This table covers 11 sheets that contain antimony. For each of them it gives the band gap and electron affinity. The values come from HSE06@PBE calculations run in GPAW. The calculations used structures relaxed earlier with PBE.

| crystal | band gap (eV) | electron affinity (eV) |
|---|---|---|
| YGeSbSe4 | 1.676 | 4.4 |
| GeBiSbS4 | 1.537 | 4.7 |
| Bi5SbS9 | 1.474 | 5.1 |
| Bi5SbTe9 | 1.303 | 4.3 |
| AlSb | 1.279 | 4.1 |
| Bi5SbSe9 | 1.263 | 4.9 |
| Bi3SbSe6 | 1.201 | 4.9 |
| Bi2Sb2Se5S | 1.061 | 4.9 |
| GeSn2Sb6Te12 | 0.944 | 4.1 |
| GaSb3Te4Se2 | 0.912 | 4.2 |
| GaSbTe3 | 0.450 | 4.5 |

The 6 crystals that contain bismuth have a mean electron affinity of 4.8 eV. The others have a mean of 4.3 eV. No clear tendency links the electron affinity to the band gap here.